# Data on crystals that contain arsenic: longitudinal speed of sound, shear modulus and formation energy

Calculations with MACE-MPA-0 in MACE 0.3.16 gave the longitudinal speed of sound, shear modulus and formation energy listed here for 17 crystals that contain arsenic.

```
crystal           structure  longitudinal speed of sound (km/s)  shear modulus (GPa)  formation energy (eV/atom)
Ba2TaAsO6            P4/mmm                                5.35                   65                      -2.615
In4AsPO10                P1                                5.04                   42                      -1.777
ScNiAs         half-Heusler                                6.12                   68                      -0.977
Ti4AlAsC2             P-6m2                                7.46                   89                      -0.830
SrMgCuAs2              P3m1                                4.25                   26                      -0.659
Li9Sb2As               Immm                                4.77                   28                      -0.647
LiCrAsBr               P3m1                                3.86                   19                      -0.565
GaIn2AsP2              Imm2                                4.74                   29                      -0.290
Al2Ga3Sb3As2            R3m                                4.33                   26                      -0.236
Ga2In2SbAsP2           Pmm2                                4.36                   26                      -0.234
Al4Sb3As              P-43m                                4.75                   27                      -0.224
Al2In4Sb3As3             C2                                3.91                   21                      -0.210
Al2BiAs               P-4m2                                3.94                   20                      -0.131
Al2InBAs4                Cm                                4.87                   28                      -0.108
ZnSiSbAs         I2_12_12_1                                4.39                   24                      -0.058
GaIn5AsN5                Cm                                4.90                   39                       0.030
Al2In4B2Sb7As          Amm2                                3.83                   19                       0.079
```

The mean shear modulus is 24 GPa for the 7 crystals that contain antimony and 42 GPa for the others. Crystals with a higher shear modulus mostly have a higher longitudinal speed of sound as well. SrMgCuAs2 departs from this pattern relative to ZnSiSbAs. Its shear modulus is higher, 26 GPa against 24 GPa, while its longitudinal speed of sound is lower, 4.25 km/s against 4.39 km/s.